The table below lists energy above the bulk and band gap for 9 single layers, all calculated at the PBE+D3(BJ) level with GPAW.

```
crystal     energy above the bulk (J/m²)  band gap (eV)
Ta2PdS6                             0.51           0.00
GeSnBi4Se8                          0.44           0.00
TiVSnS6                             0.46           0.00
Mo2TeSeS2                           0.63           1.38
As2Se2S                             0.48           0.98
SiP2                                0.44           1.28
InAsS4                              0.38           0.00
WPBr                                1.01           0.38
MgIBr                               0.21           3.57
```

No clear connection between band gap and energy above the bulk appears in these results.